**Shear modulus, maximum zone-centre phonon frequency without LO shift and volume per atom of crystals that contain neodymium, calculated values**

This entry collects the shear modulus, maximum zone-centre phonon frequency without LO shift and volume per atom of 12 crystals that contain neodymium. The values are results of PET-OMat-S calculations performed with UPET 0.3.1.

| crystal | shear modulus (GPa) | max. phonon at Γ, no LO shift (cm⁻¹) | volume per atom (Å³) |
|---|---|---|---|
| LaNdBi2 (R-3m) | 23.1 | 128 | 35.77 |
| RbNdMgHg (F-43m) | 9.5 | 150 | 33.43 |
| LaNdCrGa6 (F-43m) | 28.9 | 231 | 19.95 |
| LiNdMgHg (F-43m) | 9.6 | 245 | 24.26 |
| NdMo6Te8 (R-3) | 31.2 | 276 | 25.36 |
| LiNd2AgBi4 (P-4m2) | 25.2 | 312 | 27.87 |
| LiNd2AgSb4 (P-4m2) | 30.7 | 321 | 25.78 |
| NdFeAgSi3 (P-6m2) | 30.9 | 407 | 16.57 |
| LaNdAl2Si2 (Imm2) | 53.0 | 422 | 22.35 |
| Nd2Fe3Ru3Si4 (P2/m) | 74.7 | 428 | 15.63 |
| NdCoB2 (Pmn2_1) | 46.6 | 1031 | 13.00 |
| LaNdH6 (R-3m) | 30.9 | 1107 | 10.39 |

The values of volume per atom lie between 10.39 Å³, found for LaNdH6, and 35.77 Å³, found for LaNdBi2. Taken as a whole, the table shows a lower maximum zone-centre phonon frequency without LO shift for crystals whose volume per atom is larger. The tendency does not hold for LiNd2AgSb4 and LaNdCrGa6. With a volume per atom of 25.78 Å³, LiNd2AgSb4 lies above LaNdCrGa6 at 19.95 Å³, yet the maximum zone-centre phonon frequency without LO shift of LiNd2AgSb4 is higher, with 321 cm⁻¹ against 231 cm⁻¹. An additional case of this kind is given by LiNd2AgBi4 and LiNdMgHg, for which the larger volume per atom belongs to LiNd2AgBi4 (27.87 Å³, compared with 24.26 Å³ for LiNdMgHg), whereas the maximum zone-centre phonon frequency without LO shift of LiNd2AgBi4 is higher (312 cm⁻¹, compared with 245 cm⁻¹).